## Results for niobium-doped crystals that contain oxygen: distance to the site's neighbours, change in volume per atom and maximum gap near the Fermi level

This table holds the distance to the site's neighbours, change in volume per atom and maximum gap near the Fermi level of 10 niobium-doped crystals that contain oxygen. All values were computed in the unnamed plane-wave code at the r2SCAN level.

```
crystal    crystal structure                      defect  mean distance to neighbours (Å)  change in volume (%)  max. gap near the Fermi level (eV)
ScVO4               I4_1/amd  Nb-doped, cell of 36 atoms                             1.83                  1.82                                3.13
LaVO4               I4_1/amd  Nb-doped, cell of 36 atoms                             1.84                  1.49                                3.56
W3MoO12                   P4  Nb-doped, cell of 32 atoms                             1.92                  4.74                                0.37
Si3GeO8                 Cmmm  Nb-doped, cell of 48 atoms                             1.99                  1.99                                2.20
SrTi2PbO6               Pmm2  Nb-doped, cell of 40 atoms                             2.00                  0.52                                2.57
Ba2TiSnO6              Fm-3m  Nb-doped, cell of 40 atoms                             2.00                  1.62                                3.59
LaTa2AgO7              I-4m2  Nb-doped, cell of 44 atoms                             2.01                 −0.01                                1.70
ZnSnO3                   R-3  Nb-doped, cell of 40 atoms                             2.02                  0.80                                2.31
K3TaO8                 I-42m  Nb-doped, cell of 48 atoms                             2.03                 −0.04                                3.50
HfGeO4                I4_1/a  Nb-doped, cell of 24 atoms                             2.18                 −0.77                                2.80
```

The changes in volume per atom do not follow the maximum gaps near the Fermi level in any clear way in these data.